This table covers 13 crystals of space group Pm. Listed are band gap and density, calculated at the r2SCAN+rVV10 level with the unnamed plane-wave code.

| crystal | band gap (eV) | density (g/cm³) |
|---|---|---|
| Pb3C | 0.000 | 9.21 |
| NiPdSiGe | 0.000 | 7.95 |
| Ni3PdSi4 | 0.000 | 6.53 |
| In2Bi2Te3S3 | 0.681 | 6.47 |
| Ga2Bi2Te3S3 | 0.220 | 6.41 |
| Ge2SnPbSe4 | 0.954 | 6.28 |
| GeSnTeSe | 0.577 | 5.89 |
| Al2Bi2Te3S3 | 0.657 | 5.88 |
| SbAs3Te3Se3 | 0.186 | 5.85 |
| Ge3SnTe2Se2 | 0.614 | 5.77 |
| CrWO6 | 2.153 | 4.81 |
| AlGa2As2P | 1.678 | 4.42 |
| Al4Si4TeS3 | 1.386 | 2.66 |

Band gap and density tend to move in opposite directions: where band gap is larger, density is usually lower. In2Bi2Te3S3 and SbAs3Te3Se3 run against this tendency. In2Bi2Te3S3 has the larger band gap, 0.681 eV against 0.186 eV, yet its density is higher: 6.47 g/cm³ against 5.85 g/cm³. Another exception: Ge2SnPbSe4 has a larger band gap than Ge3SnTe2Se2 (0.954 eV versus 0.614 eV), while its density is higher (6.28 g/cm³ versus 5.77 g/cm³). The 3 entries that contain aluminium have an average band gap of 1.240 eV, compared with 0.538 eV for all other entries.